### Density of states near the Fermi level, volume per atom and Fermi velocity of crystals of two elements

The values of density of states near the Fermi level, volume per atom and Fermi velocity below were calculated, not measured. They cover 9 crystals of two elements and were obtained with HSE06 in the unnamed plane-wave code. The formula of each crystal fixes its mean atomic mass. The calculations play no part in it.

| crystal | DOS within 0.2 eV of the Fermi level (states/eV per atom) | volume per atom (Å³) | mean atomic mass (u) | mean Fermi velocity (×10⁵ m/s) |
|---|---|---|---|---|
| Ti3In (P4/mmm) | 0.69 | 18.0 | 65 | 3.919 |
| AgAu3 (I4/mmm) | 0.23 | 17.6 | 175 | 14.787 |
| NbAu3 (P4/mmm) | 0.46 | 17.4 | 171 | 7.340 |
| TiMo3 (Fm-3m) | 0.71 | 15.3 | 84 | 6.359 |
| Pd3Pt (I4/mmm) | 1.28 | 14.9 | 129 | 3.463 |
| PtMo (Pmma) | 0.40 | 14.9 | 146 | 5.773 |
| VCu3 (P4/mmm) | 0.57 | 12.2 | 60 | 4.955 |
| Cu3Si (I4/mmm) | 0.19 | 12.0 | 55 | 11.142 |
| Ni3Si (Cu3Au type) | 0.33 | 10.4 | 51 | 1.933 |

The volume per atom ranges from 10.4 Å³ for Ni3Si to 18.0 Å³ for Ti3In. Sorting by the volume per atom roughly sorts the crystals by the mean atomic mass as well, in the same direction. The tendency does not hold for Ti3In and PtMo. Ti3In has a larger volume per atom (18.0 Å³ vs. 14.9 Å³). Its mean atomic mass is nonetheless lower (65 u vs. 146 u).